I calculated effective electron mass, ionisation energy and band gap for 9 sheets that contain cadmium with PBE+D3(BJ), using VASP. The results are collected in the table below.

| crystal | form | electron mass (mₑ) | ionisation energy (eV) | band gap (eV) |
|---|---|---|---|---|
| ZnCd3Se4 | 5 layers | 0.14 | 5.75 | 0.932 |
| CdH2O2 | 4 layers | 0.29 | 4.30 | 1.802 |
| CdCl2 | 5 layers | 0.38 | 7.93 | 3.548 |
| ZnCd2Cl6 | 2 layers | 0.40 | 7.89 | 3.842 |
| MgCd2Cl6 | 2 layers | 0.43 | 7.94 | 3.948 |
| CdI2 | 2 layers | 0.46 | 6.25 | 2.341 |
| MgCdH4O4 | single layer | 0.53 | 4.21 | 2.550 |
| Cd3HgBr3Cl5 | single layer | 0.76 | 7.38 | 2.698 |
| CdMoTeO6 | 2 layers | 1.11 | 8.04 | 3.110 |

Sorting by ionisation energy shows a tendency: the crystals with a higher ionisation energy mostly have a larger band gap. ZnCd3Se4 and MgCdH4O4 are an exception. ZnCd3Se4 has the higher ionisation energy (5.75 eV against 4.21 eV). Yet its band gap is smaller, at 0.932 eV against 2.550 eV. The highest ionisation energy in the table belongs to CdMoTeO6 (8.04 eV), the lowest to MgCdH4O4 (4.21 eV).